The table lists the lattice thermal conductivity at 300 K, volume per atom and maximum zone-centre phonon frequency without LO shift of 16 crystals of space group R3m, calculated with r2SCAN in the unnamed plane-wave code. The mean atomic mass was obtained from the formula of each crystal, not calculated.

```
crystal      lattice thermal conductivity at 300 K (W/(m K))  volume per atom (Å³)  mean atomic mass (u)  max. phonon at Γ, no LO shift (cm⁻¹)
Ge2SiN4                                                   44                 9.337                  32.8                                   908
Al2Ga3N5                                                 127                10.994                  33.3                                   831
Ga3B2As5                                                  26                19.047                  60.5                                   659
YSc3InN5                                                  11                12.269                  40.9                                   638
Si7Sn                                                     49                21.790                  39.4                                   501
Al2Ga3P5                                                  49                20.384                  41.8                                   472
Al7As6P                                                   62                22.535                  47.8                                   448
AlIn4As2P3                                                20                25.689                  72.9                                   433
Al2Ga3As5                                                 36                22.809                  63.8                                   385
Mg2Cd2TeS3                                                 5                26.239                  62.2                                   367
Mg2Cd3Te5                                                  5                34.675                 102.4                                   271
Ge11Pb3                                                   10                26.616                 101.5                                   270
Ge5Sn3                                                    12                27.435                  89.9                                   269
GaIn6Sb7                                                  11                34.329                 115.1                                   205
Cd4HgTe3Se2                                                2                32.693                 119.1                                   184
GeTe                                                       4                27.985                 100.1                                   158
```

Crystals with a higher lattice thermal conductivity at 300 K tend to have a lower mean atomic mass. Exceptions exist. One is Al2Ga3As5, whose lattice thermal conductivity at 300 K of 36 W/(m K) is higher than the 11 W/(m K) of YSc3InN5, while its mean atomic mass of 63.8 u is higher than the 40.9 u of YSc3InN5. A further departure occurs for Al7As6P and Ge2SiN4: although Al7As6P has a higher lattice thermal conductivity at 300 K (62 W/(m K) versus 44 W/(m K)), its mean atomic mass (47.8 u) is higher than that of Ge2SiN4 (32.8 u). Whether each of these crystals can actually be made is not settled by such calculations, and some are known only in theory.